What follows is a table of formation energy and volume per atom for 12 crystals that contain selenium, computed with revPBE+D3(BJ) in CP2K. Keep in mind that the mean atomic mass is simply worked out from the formula.

```
crystal         structure  formation energy (eV/atom)  volume per atom (Å³)  mean atomic mass (u)
Zn4CdSe4S            Imm2                       −0.66                22.838                  72.2
Cd4Se3S             P-43m                       −0.59                27.474                  89.8
AlInSe3          P6_3/mmc                       −0.53                23.672                  75.7
In2Se3               R-3m                       −0.52                24.512                  93.3
ZnCd3Hg2Se5S         P3m1                       −0.42                27.102                 102.6
CdHgTeSe             P3m1                       −0.22                31.505                 129.9
In2Se3               P3m1                       −0.19                29.280                  93.3
HgSe             wurtzite                       −0.12                29.351                 139.8
Hg4Te3Se            P-43m                       −0.05                33.512                 158.0
AgTeSe2            I4/mmm                       −0.03                22.543                  98.4
TeSe                   C2                       −0.01                27.153                 103.3
TeSe          zinc blende                        0.60                36.558                 103.3
```

Mostly, the crystals with a higher formation energy also show a higher mean atomic mass. AgTeSe2 goes against this: its formation energy is higher than that of CdHgTeSe (−0.03 eV/atom against −0.22 eV/atom), yet its mean atomic mass is lower, 98.4 u against 129.9 u.

Another case that goes against the trend is TeSe (zinc blende) versus Hg4Te3Se. TeSe (zinc blende) has the higher formation energy (0.60 eV/atom against −0.05 eV/atom), yet its mean atomic mass of 103.3 u is lower than the 158.0 u of Hg4Te3Se. TeSe (zinc blende) has the highest formation energy here (0.60 eV/atom), and Zn4CdSe4S the lowest (−0.66 eV/atom). The 5 crystals that contain tellurium have a mean formation energy of 0.06 eV/atom, the others one of −0.43 eV/atom.